Computed maximum atomic spin moment and band gap for a set of crystals of two elements

Listed in the table are the maximum atomic spin moment and band gap of 10 crystals of two elements, computed with HSE03 using the VASP 6.6.1 code. The structures themselves come from an earlier relaxation with PBE, not from the method used for the properties. Do not mistake the mean atomic mass for a computed property, because it comes straight from the formula of each crystal.

```
crystal  structure  mean atomic mass (u)  max. spin moment of an atom (μB)  band gap (eV)
NiF2      P4_2/mnm                 32.23                             1.791          5.577
Gd2O3        P-3m1                 72.50                             6.847          5.218
CoF2      P4_2/mnm                 32.31                             2.781          4.702
MnF2      P4_2/mnm                 30.98                             4.638          4.602
MnSe         I-4m2                 66.95                             4.432          3.001
VF2         rutile                 29.65                             2.731          2.748
Cr2Cl5        C2/c                 40.18                             3.754          1.459
Cr2Br5        C2/c                 71.93                             3.794          1.021
FeSe     NiAs type                 67.41                             3.506          0.000
VO2       P4_2/mnm                 27.65                             1.044          0.000
```

A larger maximum atomic spin moment and a higher mean atomic mass tend to go together in these crystals, even if not every crystal fits the pattern. Look at MnF2 and FeSe to see that the rule is not strict: MnF2 has a larger maximum atomic spin moment (4.638 μB against 3.506 μB), but a lower mean atomic mass (30.98 u against 67.41 u). At one end of the range is Gd2O3, whose maximum atomic spin moment is largest in the table at 6.847 μB, and at the other end is VO2, whose maximum atomic spin moment is smallest, at 1.044 μB. A similar maximum atomic spin moment does not guarantee a similar mean atomic mass. Cr2Cl5 has 3.754 μB and Cr2Br5 has 3.794 μB, yet their mean atomic mass values are 40.18 u and 71.93 u.